# Defect formation energy and density of states near the Fermi level computed for scandium vacancies

Calculated quantities: defect formation energy and density of states near the Fermi level. Set: 14 scandium vacancies. Method: PBEsol. Program: VASP.

| crystal | crystal structure | defect | defect formation energy (eV) | DOS within 0.4 eV of the Fermi level (states/eV per atom) |
|---|---|---|---|---|
| ScNi2 | cubic Laves | Sc vacancy, cell of 23 atoms | 0.49 | 0.9 |
| Li2ScAg2 | C2/m | Sc vacancy, cell of 29 atoms | 0.96 | 0.5 |
| ScSn3 | P6_3/mmc | Sc vacancy, cell of 23 atoms | 1.47 | 0.6 |
| Mg2Sc | P6_3/mmc | Sc vacancy, cell of 23 atoms | 1.80 | 1.1 |
| YSc | WC type | Sc vacancy, −2.4% biaxial strain in the (0001) plane, cell of 35 atoms | 1.81 | 1.7 |
| Sc5Si3 | P6_3/mcm | Sc vacancy (15-fold site), cell of 31 atoms | 2.31 | 0.8 |
| ScNbSi4 | I4/mmm | Sc vacancy, cell of 23 atoms | 3.02 | 0.5 |
| ScHfFe4 | F-43m | Sc vacancy, cell of 23 atoms | 3.49 | 0.9 |
| ScRuP | P-62m | Sc vacancy, cell of 26 atoms | 3.88 | 0.4 |
| ScTiN2 | R-3m | Sc vacancy, cell of 27 atoms | 4.67 | 0.2 |
| Sc3TiN4 | Pm-3m | Sc vacancy, cell of 31 atoms | 6.90 | 0.1 |
| ScTaC2 | Pmmn | Sc vacancy, cell of 31 atoms | 7.84 | 0.3 |
| ScHf2C3 | P-3m1 | Sc vacancy, cell of 23 atoms | 8.66 | 0.4 |
| ScN | rock salt | Sc vacancy, cell of 53 atoms | 9.64 | 0.2 |

The highest density of states near the Fermi level in the table belongs to the Sc vacancy in YSc (1.7 states/eV per atom), the lowest to the Sc vacancy in Sc3TiN4 (0.1 states/eV per atom). Density of states near the Fermi level and defect formation energy tend to move in opposite directions in this table. The Sc vacancy in ScHfFe4 and the Sc vacancy in Li2ScAg2 deviate from this tendency. The Sc vacancy in ScHfFe4 has the higher density of states near the Fermi level of the two (0.9 states/eV per atom against 0.5 states/eV per atom), yet its defect formation energy is higher than that of the Sc vacancy in Li2ScAg2 (3.49 eV against 0.96 eV). The defects carry no charge, and the pure elements serve as the reservoirs for exchanged atoms.